Crystals of two elements: elastic constant C11, mean nearest-neighbour distance and elastic constant C13

For 16 crystals of two elements, the elastic constant C11, mean nearest-neighbour distance and elastic constant C13 listed here were obtained from calculations with PET-MAD-S 1.6, carried out in UPET.

```
crystal  structure  C11 (GPa)  mean nearest-neighbour distance (Å)  C13 (GPa)
SiC           R-3m     434.08                                1.753      40.18
Ta2C         P-31m     422.58                                2.173     183.02
GeO2      P4_2/mnm     317.59                                1.877     168.62
Pt5Rh       P4/mmm     299.80                                2.748     192.38
TaPd8       I4/mmm     271.02                                2.723     142.07
NbAs        I4_1md     257.28                                2.620     107.54
TaP        WC type     247.27                                2.529     126.36
ZnO       wurtzite     206.79                                1.969     111.06
HfAl        P4/mmm     190.53                                2.945      86.28
AlAs     NiAs type     143.42                                2.631      58.14
ZnAl7         R-3m     130.15                                2.789      59.15
Al3Cd        P-6m2     117.76                                2.843      55.14
MgAl          R-3m      90.67                                2.967      32.04
Lu2Y          R-3m      65.73                                3.421      23.39
Pb4P        I4/mmm      60.40                                3.186      19.66
GePb3        P-4m2      57.76                                2.830      30.81
```

In general, a higher elastic constant C11 is accompanied by a smaller mean nearest-neighbour distance, though the relation is not strict. An exception is found in Pt5Rh and ZnO. The elastic constant C11 of Pt5Rh is higher (299.80 GPa against 206.79 GPa), but its mean nearest-neighbour distance, at 2.748 Å, is larger than that of ZnO, at 1.969 Å. The values of mean nearest-neighbour distance lie between 1.753 Å, found for SiC, and 3.421 Å, found for Lu2Y.